**Table of transverse speed of sound and minimum optical phonon frequency for crystals that contain nickel**

The table below lists the transverse speed of sound and minimum optical phonon frequency of 21 crystals that contain nickel, all calculated with SevenNet-l3i5 in SevenNet.

| crystal | structure | transverse speed of sound (km/s) | min. optical phonon at Γ (cm⁻¹) |
|---|---|---|---|
| MnCoNi2B4 | Pm | 3.6 | 151.6 |
| FeCoNi6 | P4/mmm | 3.1 | 145.3 |
| V6NiSn | Pm-3 | 2.2 | 128.1 |
| Ti3Ni2 | P-3m1 | 2.1 | 119.0 |
| Ni2SiGe | P2_1/m | 2.5 | 112.0 |
| Ni3PdSi4 | Pm | 2.6 | 104.6 |
| Mn2FeNi | P2/m | 3.3 | 100.6 |
| FeCoNi2 | R-3m | 3.2 | 92.0 |
| NiCuAgPd | Cm | 2.2 | 91.1 |
| LiNi2Si | P6_3/mmc | 3.2 | 89.3 |
| Co2NiRh | P3m1 | 2.8 | 83.0 |
| CoNi2Pt3 | C2/m | 2.2 | 80.4 |
| FeNi2Pt | R-3m | 2.5 | 76.6 |
| Co3Ni2Pd | P-3m1 | 2.9 | 63.5 |
| Co2NiPtSi8 | R3m | 2.2 | 45.8 |
| Fe3NiSb4 | P2/m | 2.2 | 39.8 |
| InNi3Sn2 | P6/mmm | 2.0 | 39.6 |
| CoNiSn8 | C222 | 1.3 | 39.5 |
| NiPdPt2Si4 | Pm | 2.0 | 37.6 |
| NiAuSn2 | P3m1 | 1.5 | 29.6 |
| Ba2CoNiTe4 | P4mm | 1.4 | 24.4 |

In most cases, a higher transverse speed of sound goes together with a higher minimum optical phonon frequency. This does not hold for Co3Ni2Pd compared with Ti3Ni2. With a higher transverse speed of sound, 2.9 km/s versus 2.1 km/s, Co3Ni2Pd nonetheless has a lower minimum optical phonon frequency, 63.5 cm⁻¹ versus 119.0 cm⁻¹.

At the upper end of the range of transverse speed of sound lies MnCoNi2B4 with 3.6 km/s, and at the lower end CoNiSn8 with 1.3 km/s. The 4 crystals that contain tin have a mean transverse speed of sound of 1.8 km/s, compared with 2.6 km/s for the rest.